**Calculated formation energies for crystals that contain lead**

In this exercise we look at 8 crystals that contain lead. Their formation energies were calculated with LDA, using SIESTA, and are listed in the table. Mean atomic masses come straight from the formula, not from the calculations.

```
crystal,formation energy (eV/atom),mean atomic mass (u)
Pb2SeS3 (Fmm2),-0.4523,98.26
GePb6C5 (P31m),1.3895,114.66
SiPb3S8 (R-3m),-0.2931,75.51
SnPb2O4 (P1),-1.4455,85.30
MoPb2 (P6_222),0.6875,170.12
GePb3C2 (P3m1),1.2429,119.71
BaZrSnPbO6 (Pmm2),-2.7558,65.05
SnPb3O4 (Imma),-1.3775,100.54
```

On the whole, the formation energy is higher where the mean atomic mass is higher. Compare MoPb2 with GePb6C5. The mean atomic mass of MoPb2 is higher (170.12 u against 114.66 u), while its formation energy is lower (0.6875 eV/atom against 1.3895 eV/atom).